The following table gives the mean nearest-neighbour distance, minimum direct gap and formation energy for 16 crystals that contain chlorine. The values are results of PBE+D4 calculations run in CP2K.

| crystal | mean nearest-neighbour distance (Å) | minimum direct gap (eV) | formation energy (eV/atom) |
|---|---|---|---|
| Cs2Rb2BrCl3 (P4mm) | 3.54 | 4.664 | -2.0325 |
| RbCl (rock salt) | 3.32 | 4.888 | -2.0794 |
| KCl (CsCl type) | 3.28 | 5.187 | -2.0507 |
| Cs3Sb2Cl9 (P-3m1) | 2.87 | 2.377 | -1.5679 |
| NaCl (rock salt) | 2.83 | 4.976 | -1.9418 |
| Cs2CaH2Cl2 (P4/mmm) | 2.78 | 3.907 | -1.3565 |
| AgCl (rock salt) | 2.77 | 3.010 | -0.5340 |
| Sr2NCl (R-3m) | 2.74 | 1.923 | -1.5403 |
| AgBiCl4 (C2/m) | 2.73 | 1.694 | -0.8901 |
| Rb2CaH2Cl2 (P4/mmm) | 2.70 | 3.773 | -1.3396 |
| AuBiCl4 (C2/m) | 2.70 | 1.098 | -0.6614 |
| CaCdCl4 (P2/m) | 2.68 | 3.724 | -1.8743 |
| LiBiCl4 (C2/m) | 2.64 | 3.056 | -1.3666 |
| CuBiCl4 (C2/m) | 2.62 | 0.705 | -0.7896 |
| Mg2PCl (P-6m2) | 2.61 | 0.857 | -0.9619 |
| LiCl (rock salt) | 2.54 | 6.466 | -1.9881 |

The highest formation energy in the table belongs to AgCl (-0.5340 eV/atom), whereas the lowest formation energy is found for RbCl (-2.0794 eV/atom). As a rule, though not without exceptions, a higher formation energy is accompanied by a smaller minimum direct gap. A counterexample is provided by AgCl and Mg2PCl. The former has the higher formation energy, -0.5340 eV/atom as opposed to -0.9619 eV/atom, but the larger minimum direct gap, 3.010 eV as opposed to 0.857 eV. Another case of this kind concerns Rb2CaH2Cl2 and Cs3Sb2Cl9. The formation energy of Rb2CaH2Cl2, at -1.3396 eV/atom, is higher than the -1.5679 eV/atom found for Cs3Sb2Cl9. Nevertheless, its minimum direct gap is larger, with 3.773 eV compared with 2.377 eV. Taken as a group, the 4 crystals that contain bismuth have a mean formation energy of -0.9269 eV/atom, against -1.6056 eV/atom for the rest of the table.

Not all of these crystals need exist in practice. Calculations of this kind cannot show whether they can be made, and some exist only on paper.